For 10 crystals of four elements, the table gives the volume per atom, effective electron mass and density as calculated with r2SCAN using VASP 6.6.1.

\begin{tabular}{lrrrr}
\hline
crystal & structure & volume per atom (Å³) & electron mass (mₑ) & density (g/cm³) \\
\hline
AlIn2SbAs2 & I-4m2 & 28.468 & 0.04 & 5.14 \\
ZnCdPb10Te12 & C2/m & 33.486 & 0.23 & 7.81 \\
Sr2HfPbO6 & Amm2 & 14.512 & 0.25 & 7.52 \\
Cs2PtI3F3 & Fmm2 & 34.017 & 0.29 & 4.87 \\
Al2GaInO6 & R3 & 9.782 & 0.32 & 5.68 \\
BaSrZnP2 & Cmc2\_1 & 26.961 & 0.35 & 4.34 \\
YScIn2N4 & R3m & 12.854 & 0.43 & 6.77 \\
BaCaHf2O6 & Fm-3m & 13.972 & 0.50 & 7.49 \\
LaYSi2O7 & C2 & 13.741 & 0.60 & 4.35 \\
Li8ZrSnO8 & Amm2 & 10.458 & 0.71 & 3.47 \\
\hline
\end{tabular}

The effective electron mass mostly falls as the volume per atom rises across the table. One exception is BaCaHf2O6. It has a larger volume per atom than Al2GaInO6, 13.972 Å³ against 9.782 Å³, but a larger effective electron mass, 0.50 mₑ against 0.32 mₑ.

Cs2PtI3F3 and AlIn2SbAs2 form a further exception: Cs2PtI3F3 has the larger volume per atom (34.017 Å³ against 28.468 Å³), yet its effective electron mass is larger than that of AlIn2SbAs2 (0.29 mₑ against 0.04 mₑ). The 5 crystals that contain oxygen have a mean volume per atom of 12.493 Å³. The others average 27.157 Å³. Of the crystals listed, Cs2PtI3F3 has the largest volume per atom, at 34.017 Å³, and Al2GaInO6 the smallest, at 9.782 Å³.